**Results for crystals of four elements: density, band gap and volume per atom**

Using SIESTA 5.4.2 at the AM05 level, we calculated the density, band gap and volume per atom of 11 crystals of four elements. The results are tabulated below. The mean atomic mass in the table is not a calculated result but follows directly from the chemical formula.

```
crystal      structure  mean atomic mass (u)  density (g/cm³)  band gap (eV)  volume per atom (Å³)
Li2Zn2AsP          R3m                  41.8            4.252           1.15                 16.31
Al6GaSbAs6          Cm                  57.4            3.947           1.22                 24.13
RbKCd2F6         Fm-3m                  46.3            4.394           3.17                 17.51
Hf3VWC5            R3m                  83.0           12.439           0.00                 11.08
HfTi2TaN4         P2/m                  63.9           10.457           0.00                 10.15
Y2Zr3Hf2Ti        Fmm2                 107.0            7.642           0.00                 23.26
GaIn4BN6            P3                  52.0            6.659           0.32                 12.96
LaTiSeO2        P4/mmm                  59.5            6.188           0.00                 15.98
Zr2HfGeO8           Cm                  46.8            5.790           3.31                 13.42
Al3GaSb2As2         Pm                  68.0            4.283           0.15                 26.36
BaHfCuO4          I4mm                  63.3            7.973           0.00                 13.19
```

- Crystals with a larger band gap generally have a lower mean atomic mass, although the trend is not without exceptions.
- Al3GaSb2As2 and LaTiSeO2 go against this tendency. Al3GaSb2As2 has the larger band gap (0.15 eV against 0.00 eV), yet its mean atomic mass is higher (68.0 u against 59.5 u).
- Zr2HfGeO8 and Li2Zn2AsP provide a further counter-example. The band gap is larger for Zr2HfGeO8 than for Li2Zn2AsP, at 3.31 eV and 1.15 eV respectively, whereas the mean atomic mass of Zr2HfGeO8 (46.8 u) is higher than that of Li2Zn2AsP (41.8 u).
- The 3 crystals that contain titanium have a mean band gap of 0.00 eV, compared with 1.17 eV for the rest.

With AM05, calculated band gaps tend to fall below the measured values.